### Crystals that contain silver and their calculated band gap and mean nearest-neighbour distance

For 13 crystals that contain silver, we calculated the band gap and mean nearest-neighbour distance with PBE+D3, using VASP, and collect the results in the following table.

| crystal | structure | band gap (eV) | mean nearest-neighbour distance (Å) |
|---|---|---|---|
| Na2TlAgO2 | I4mm | 1.07 | 2.1751 |
| AgGaS2 | I-42d | 1.05 | 2.3501 |
| AgCl | rock salt | 0.91 | 2.7610 |
| AgBiS2 | R-3m | 0.51 | 2.7839 |
| CuAgO | Cmme | 0.22 | 1.9326 |
| AgBiSe2 | R-3m | 0.18 | 2.8809 |
| Na2InAgO2 | I4mm | 0.16 | 2.1399 |
| Zn2AgAu | Heusler | 0.00 | 2.7340 |
| LaAg | CsCl type | 0.00 | 3.2866 |
| Li2AgSn2 | I4_1/amd | 0.00 | 2.7395 |
| AgInTe2 | R3m | 0.00 | 2.7627 |
| Ag6AsPO8 | P23 | 0.00 | 1.9162 |
| SrAg2Si2 | I4/mmm | 0.00 | 2.6375 |

In this table, the mean nearest-neighbour distance and the band gap show no clear relation to each other. Whether all of these crystals can be made is not something these calculations show, and some exist only on paper.